## Maximum atomic spin moment and surface energy of films with (11-20) faces

The table below lists the maximum atomic spin moment and surface energy of 8 films with (11-20) faces, all calculated with PBEsol in VASP 6.6.1.

\begin{tabular}{lrrrr}
\hline
crystal & crystal structure & film & max. spin moment of an atom (μB) & surface energy (J/m²) \\
\hline
CoPt(11-20) & R-3m & 6.7 Å & 1.98 & 2.40 \\
CrAgTe2(11-20) & P-3m1 & 6.3 Å & 3.19 & 0.62 \\
ZnCoSO(11-20) & P3m1 & 3.4 Å & 2.38 & 0.30 \\
MnHgSeS(11-20) & P3m1 & 8.3 Å & 4.26 & 0.30 \\
NaCrSe2(11-20) & R-3m & 5.6 Å & 3.11 & 0.77 \\
CaFeSO(11-20) & P6\_3mc & 5.6 Å & 3.27 & 0.57 \\
CoCu2Ag(11-20) & P-6m2 & 6.5 Å & 1.76 & 1.51 \\
NiPd(11-20) & WC type & 9.3 Å & 0.88 & 1.91 \\
\hline
\end{tabular}

In most cases, a crystal with a larger maximum atomic spin moment than another has a lower surface energy. Not every pair follows this pattern. Although CrAgTe2(11-20) has a larger maximum atomic spin moment than ZnCoSO(11-20), 3.19 μB versus 2.38 μB, its surface energy of 0.62 J/m² is higher than that of ZnCoSO(11-20), which is 0.30 J/m². For the 3 entries that contain sulfur, the mean surface energy comes to 0.39 J/m². The other entries average 1.44 J/m².